Crystals of four elements: calculated band gaps

For 16 crystals of four elements, the band gaps were calculated with TASK, using GPAW 26.7.0. The results are given in the following table. The calculations used structures that had previously been relaxed with PBE. The column for the mean atomic mass was determined by the formula of each compound, not by the calculations.

| crystal | structure | mean atomic mass (u) | band gap (eV) |
|---|---|---|---|
| MnZn2NiTe4 | Pmm2 | 94 | 0.00 |
| CdHgTeSe | I-4m2 | 130 | 0.53 |
| Cd2Hg2Te3Se | Pmm2 | 136 | 0.61 |
| Ti4NiPt3Si4 | P-43m | 79 | 1.04 |
| Cr4AlCuS8 | F-43m | 40 | 1.10 |
| ZnCdTeSe | R3m | 96 | 1.13 |
| Zr2HfTiS8 | I-42m | 55 | 1.25 |
| GaInAsP | P-4m2 | 73 | 1.27 |
| Cd4TeSe2S | Pm | 96 | 1.57 |
| Al2Cu2TeSe3 | C2 | 68 | 1.93 |
| ZnBeCd2Se4 | Pm | 77 | 2.37 |
| Sr2ZrTiO6 | Amm2 | 41 | 3.27 |
| Rb2KCrF6 | Fm-3m | 38 | 3.38 |
| Sr2ZrTiO6 | I4/m | 41 | 3.51 |
| Mg4TeSe2S | I-42m | 52 | 4.53 |
| SrCaMg2H8 | P-3m1 | 15 | 4.62 |

Crystals with a higher mean atomic mass generally had a smaller band gap. A comparison of ZnBeCd2Se4 and Cr4AlCuS8 gave a contrary result: ZnBeCd2Se4 had a higher mean atomic mass (77 u, against 40 u for Cr4AlCuS8), but its band gap was larger (2.37 eV, against 1.10 eV). Averaged over the 3 crystals that contain strontium, the band gap was 3.80 eV, compared with 1.59 eV for the remaining crystals.